**Density and electronic permittivity for a set of crystals that contain sodium**

Listed below are the calculated density and electronic permittivity of 18 crystals that contain sodium. The calculations were done with PBE in VASP.

| crystal | structure | density (g/cm³) | electronic relative permittivity |
|---|---|---|---|
| NaClO4 | Cmcm | 2.4 | 2.17 |
| Na3SbO4 | P2/c | 4.1 | 3.26 |
| Na2LaLuO4 | I-4m2 | 6.0 | 3.76 |
| NaYbSe2 | R-3m | 5.8 | 5.92 |
| Na5LiS6 | Amm2 | 2.0 | 3.79 |
| Na4MgTe2Cl2 | I4/mmm | 3.1 | 4.60 |
| CsNaSe | P4/nmm | 3.7 | 4.10 |
| NaTaO3 | cubic perovskite | 6.6 | 5.21 |
| NaCl | P6_3/mmc | 1.7 | 2.18 |
| NaZnF3 | cubic perovskite | 3.6 | 2.22 |
| RbNaF2 | R-3m | 3.4 | 2.03 |
| Na2ZnO2 | Ibam | 3.4 | 3.63 |
| Na2AlInSi4O12 | C2 | 3.6 | 2.95 |
| NaYbS2 | R-3m | 4.9 | 5.12 |
| NaH2N | Fddd | 1.3 | 2.38 |
| NaNbO3 | R3m | 4.3 | 5.13 |
| KNaTaNbO6 | F-43m | 5.6 | 5.81 |
| NaYbTe2 | R-3m | 6.0 | 7.34 |

Looking down the table, one sees that the density mostly follows the electronic permittivity: crystals with a higher electronic permittivity usually have a higher density. Na5LiS6 is an exception to this trend: its electronic permittivity is higher than that of NaZnF3 (3.79 against 2.22), yet its density is lower (2.0 g/cm³ against 3.6 g/cm³). Na2LaLuO4 and Na5LiS6 have nearly the same electronic permittivity (3.76 and 3.79), but their density differs clearly: 6.0 g/cm³ for Na2LaLuO4 and 2.0 g/cm³ for Na5LiS6.